## Mean nearest-neighbour distance, surface energy and work function across films that contain silicon

For 18 films that contain silicon, the mean nearest-neighbour distance, surface energy and work function were calculated with r2SCAN, using the unnamed code. The results are collected in the table that follows.

| crystal | crystal structure | film | mean nearest-neighbour distance (Å) | surface energy (J/m²) | work function (eV) |
|---|---|---|---|---|---|
| Si3C(11-20) | R3m | 6.6 Å | 1.97 | 1.086 | 4.89 |
| NiPtSi2(110) | Pmc2_1 | 8.8 Å | 2.30 | 1.434 | 4.87 |
| NiPdSi2(100) | Pmn2_1 | 10.2 Å | 2.30 | 1.641 | 4.72 |
| ZrHfCo4Si4(010) | C2/m | 3.7 Å | 2.30 | 2.585 | 4.71 |
| CoIrSiGe(100) | P2_1 | 9.2 Å | 2.31 | 1.632 | 4.63 |
| HfCoNiSi2(100) | I-4m2 | 7.5 Å | 2.30 | 2.592 | 4.50 |
| NbSiAs(100) | P4/nmm | 7.0 Å | 2.56 | 1.989 | 4.47 |
| NiRuSiSn(100) | Pmn2_1 | 5.5 Å | 2.34 | 1.792 | 4.46 |
| Ru2Si(100) | Pnma | 10.5 Å | 2.44 | 2.654 | 4.41 |
| TiFe2Si(110) | Heusler | 8.0 Å | 2.39 | 3.020 | 4.36 |
| TiSi2(100) | Cmcm | 7.0 Å | 2.46 | 2.124 | 4.35 |
| NbSiC2(10-10) | P6_3mc | 5.5 Å | 1.88 | 1.709 | 4.22 |
| MoSi2(110) | I4/mmm | 11.3 Å | 2.55 | 2.290 | 4.11 |
| TiSiGe(001) | C2/c | 10.8 Å | 2.53 | 1.789 | 3.85 |
| Hf3Si2(101) | P4/mbm | 6.4 Å | 2.60 | 2.500 | 3.71 |
| Sc2Pt3Si2(010) | Pbam | 13.0 Å | 2.53 | 1.945 | 3.65 |
| SrSi2(001) | P4_132 | 8.2 Å | 2.60 | 0.935 | 3.58 |
| LaRhSi(001) | P2_13 | 6.3 Å | 2.47 | 1.385 | 3.31 |

Among these crystals, Si3C(11-20) has the largest work function, at 4.89 eV, and LaRhSi(001) the smallest, at 3.31 eV. Crystals with a larger mean nearest-neighbour distance tend, on the whole, to have a smaller work function. The trend fails for CoIrSiGe(100) against NbSiC2(10-10): CoIrSiGe(100) leads in mean nearest-neighbour distance (2.31 Å against 1.88 Å), but its work function is larger (4.63 eV against 4.22 eV). A further departure from the trend concerns NbSiAs(100) and TiSi2(100). Although the mean nearest-neighbour distance of NbSiAs(100) is larger, at 2.56 Å compared with 2.46 Å, its work function is larger, with 4.47 eV against 4.35 eV for TiSi2(100). Similar mean nearest-neighbour distances of 2.46 Å and 2.47 Å conceal a clear difference in work function between TiSi2(100) and LaRhSi(001): 4.35 eV compared with 3.31 eV.